For 14 gold-doped crystals, change in volume per atom and distance to the site's neighbours were computed with EAM, using LAMMPS 22 Jul 2025, and are collected below.

| crystal | crystal structure | defect | change in volume (%) | mean distance to neighbours (Å) |
|---|---|---|---|---|
| CuPd | CsCl type | Au-doped, cell of 32 atoms | 0.3 | 2.6147 |
| FePd | R-3m | Au-doped, cell of 32 atoms | 0.4 | 2.6674 |
| WMo7 | Im-3m | Au-doped, cell of 32 atoms | 0.4 | 2.7374 |
| CuPt7 | Fm-3m | Au-doped, cell of 32 atoms | 0.4 | 2.7530 |
| Cu3Pd | Cu3Au type | Au-doped, cell of 32 atoms | 0.5 | 2.6263 |
| Mo | bcc | Au-doped, cell of 32 atoms | 0.5 | 2.7387 |
| Cu3Pt | Cu3Au type | Au-doped, cell of 32 atoms | 1.2 | 2.5805 |
| Al5Cu | P-3m1 | Au-doped, cell of 24 atoms | 1.2 | 2.7972 |
| Fe6CoPt | P4/mmm | Au-doped, cell of 32 atoms | 1.2 | 2.5006 |
| Fe2Co2Ni3Pt | P4mm | Au-doped, cell of 32 atoms | 1.7 | 2.5932 |
| Ni | fcc | Au-doped, cell of 27 atoms | 1.9 | 2.5371 |
| Co | fcc | Au-doped, cell of 27 atoms | 2.0 | 2.5588 |
| ZrNi5 | F-43m | Au-doped, cell of 24 atoms | 2.5 | 2.8282 |
| Zr2Ni | I4/mcm | Au-doped, cell of 24 atoms | 3.9 | 2.8270 |

Plotted against each other, distance to the site's neighbours and change in volume per atom scatter without a clear trend in this set. The 3 crystals that contain cobalt have a mean distance to the site's neighbours of 2.5509 Å, against 2.7007 Å for the rest.